The table lists the Debye temperature, longitudinal speed of sound, mean nearest-neighbour distance and bulk modulus of 18 crystals of space group Cm that contain silicon, calculated with PET-OMat-S in UPET 0.3.1.

```
crystal,elastic Debye temperature (K),longitudinal speed of sound (km/s),mean nearest-neighbour distance (Å),bulk modulus (GPa)
Zr2SiC3,586.4,7.3,1.8754,170.44
Si5SnC6,906.9,9.9,1.9062,187.66
Si3Sn2C3,505.6,6.6,1.9182,116.59
Si2GeC2,768.4,8.8,1.9590,155.59
Si4Ge3SnPbC3,319.5,5.0,2.0980,87.35
Si4SnC,421.8,6.1,2.1337,73.31
Si4Ge4SnPbC2,332.8,4.9,2.2410,75.91
Si7Ge8C,435.1,6.0,2.2983,77.15
Ni7RuSi8,484.2,6.5,2.3071,168.99
Si7Ge5,456.1,6.4,2.3924,73.12
Si8Ge3Sn,441.2,6.3,2.3977,73.62
NiPt6IrSi8,336.1,4.9,2.4002,179.90
Si2Ge3Sn,341.3,5.0,2.4482,59.84
Si7GeSn4,327.1,5.1,2.4771,57.51
V2Mo2Si7Ge,673.8,7.9,2.5855,180.89
Li4SiGeTe6,172.6,3.0,2.6180,21.98
W3Si4Ge2,503.8,6.1,2.6250,198.09
NbW2Si5Ge,549.9,6.6,2.6439,190.62
```

As a rule, the bulk modulus is higher where the Debye temperature is higher. Si2GeC2 and W3Si4Ge2 run against the tendency. Si2GeC2 has the higher Debye temperature, 768.4 K against 503.8 K, yet the lower bulk modulus, 155.59 GPa against 198.09 GPa.